## Comparing Debye temperature and Poisson's ratio in crystals of three elements

Here we look at 18 crystals of three elements. For each one, the table gives the Debye temperature and Poisson's ratio, calculated with PBE using the unnamed code.

```
crystal                    elastic Debye temperature (K)  Poisson's ratio
YAl3N4 (Cmmm)                                     827.31            0.232
WMo3N4 (C2/m)                                     697.83            0.237
Al2FeCo (Heusler)                                 647.99            0.229
HfNbC2 (P4/mmm)                                   635.01            0.200
Al2PN (P3m1)                                      620.92            0.278
BaSnO3 (cubic perovskite)                         482.38            0.229
Ta2AsP (Pc)                                       399.93            0.255
YHF (half-Heusler)                                395.99            0.322
YNiSb (half-Heusler)                              336.81            0.245
SiGe2Sn (P-4m2)                                   321.38            0.220
InNi2Ag (P4/mmm)                                  316.92            0.322
Sn2AsP (P4/mmm)                                   280.48            0.277
ZnCdAs4 (F222)                                    231.92            0.267
Hf2TiMo (Heusler)                                 230.67            0.372
Y2AlIn5 (I4/mmm)                                  227.46            0.297
Ti6AgAu (Fm-3m)                                   212.05            0.427
Cd6TeSe5 (P3m1)                                   171.39            0.353
Hg6TeSe5 (P3m1)                                   138.77            0.355
```

The crystal with the highest Poisson's ratio is Ti6AgAu (0.427), and the one with the lowest Poisson's ratio is HfNbC2 (0.200). There is a tendency in the table: where the Debye temperature is higher, the Poisson's ratio is usually lower. It is a tendency, not a strict law, so some crystals may not follow it. We can see an exception when we compare Al2PN with SiGe2Sn. Al2PN has the higher Debye temperature (620.92 K against 321.38 K), and yet its Poisson's ratio of 0.278 is higher than the 0.220 of SiGe2Sn. It is instructive to compare SiGe2Sn with InNi2Ag. Their Debye temperature is almost the same (321.38 K and 316.92 K), yet the Poisson's ratio is 0.220 for SiGe2Sn and 0.322 for InNi2Ag.